Listed in this table are 15 crystals of three elements, together with their band gap and formation energy. All values were calculated with PBEsol+D3 using SIESTA.

| crystal | structure | band gap (eV) | formation energy (eV/atom) |
|---|---|---|---|
| LiInSe2 | R-3m | 0.79 | -0.9250 |
| LaAlSe3 | R-3c | 0.70 | -1.3927 |
| CdHg2Te3 | Cm | 0.00 | -0.1412 |
| In2PN | Cm | 0.00 | -0.0543 |
| BaSrCl4 | P4/mmm | 5.42 | -2.8346 |
| Al5InSb6 | P31m | 0.94 | -0.1035 |
| CaCdF4 | Pmmn | 4.26 | -3.2095 |
| NaMgF3 | Cmcm | 6.70 | -3.4200 |
| GaInSb2 | P3m1 | 0.00 | -0.0636 |
| ZnPbI4 | P3m1 | 1.37 | -0.9485 |
| Cd2SeS | P3m1 | 0.85 | -0.6143 |
| BiSbSe3 | R3m | 0.00 | -0.3497 |
| Zn2SeS | P3m1 | 1.72 | -0.6645 |
| Cd2HgS3 | I-4m2 | 0.66 | -0.6587 |
| Zn2TeSe | Pmn2_1 | 0.96 | -0.3596 |

Taken as a whole, the table shows a smaller band gap for crystals whose formation energy is higher. An exception is found in Al5InSb6 and Cd2HgS3. The formation energy of Al5InSb6 is higher (-0.1035 eV/atom against -0.6587 eV/atom), but its band gap, at 0.94 eV, is larger than that of Cd2HgS3, at 0.66 eV.